### Calculated net spin moments per atom for crystals that contain zirconium

Calculations with HSE06 in VASP 6.6.1 were carried out for 7 crystals that contain zirconium. The table lists the resulting net spin moments per atom. The structures were not relaxed in these runs. They had been relaxed earlier with r2SCAN. No calculation was needed for the mean atomic mass, which followed from the formula. Whether each of these crystals could be synthesised was outside what the calculations showed. Some had been proposed only on paper.

| crystal | structure | mean atomic mass (u) | net moment per atom (μB) |
|---|---|---|---|
| ZrRuPb2O6 | P4/mmm | 70.27 | 0.21 |
| ZrMnO3 | R3c | 38.83 | 0.00 |
| ZrMnO3 | R-3 | 38.83 | 0.00 |
| ZrNiO3 | R3c | 39.58 | 0.00 |
| Zr2VWO8 | Cmmm | 45.44 | 0.25 |
| Sr2ZrRuO6 | I4/m | 46.35 | 0.20 |
| Zr3VN4 | Pm-3m | 47.58 | 0.37 |

Crystals with a higher mean atomic mass generally had a larger net spin moment per atom as well. Against the tendency, ZrRuPb2O6 shows a higher mean atomic mass than Zr2VWO8 (70.27 u vs. 45.44 u), while its net spin moment per atom is smaller (0.21 μB vs. 0.25 μB).